Using PBEsol as implemented in VASP, we computed the band gap and surface energy relative to the bulk and H2 of 9 films that contain germanium, and the table shows them side by side.

| crystal | crystal structure | film | band gap (eV) | surface energy against bulk and H2 (J/m²) |
|---|---|---|---|---|
| Si2Ge(11-20) | P3m1 | 7.8 Å, H-capped | 1.13 | 0.214 |
| Si2Ge3Sn(11-20) | P3m1 | 6.1 Å, H-capped | 1.38 | 0.221 |
| Si3Ge(100) | C2/m | 19.0 Å, H-capped | 0.67 | 0.226 |
| SiGe2Sn(11-20) | R3m | 8.2 Å, H-capped | 0.99 | 0.235 |
| Si3Ge2Sn(010) | Imm2 | 6.0 Å, H-capped | 1.01 | 0.247 |
| SiGe7(110) | C2/m | 13.0 Å, H-capped | 0.49 | 0.277 |
| SiGe3Sn2(100) | Imm2 | 6.3 Å, H-capped | 0.71 | 0.326 |
| SiGe4(100) | C2/m | 17.2 Å, H-capped | 0.63 | 0.407 |
| Ge2Sn(100) | C2/m | 12.6 Å, H-capped | 0.19 | 0.445 |

Across the table, surface energies relative to the bulk and H2 run from 0.214 J/m² for Si2Ge(11-20) to 0.445 J/m² for Ge2Sn(100). In most rows, band gap and surface energy relative to the bulk and H2 pull in opposite directions: a larger band gap usually comes with a lower surface energy relative to the bulk and H2. Si3Ge2Sn(010) and Si3Ge(100) do not fit the pattern. The band gap of Si3Ge2Sn(010), 1.01 eV, is larger than that of Si3Ge(100), 0.67 eV, but its surface energy relative to the bulk and H2 is higher: 0.247 J/m² versus 0.226 J/m².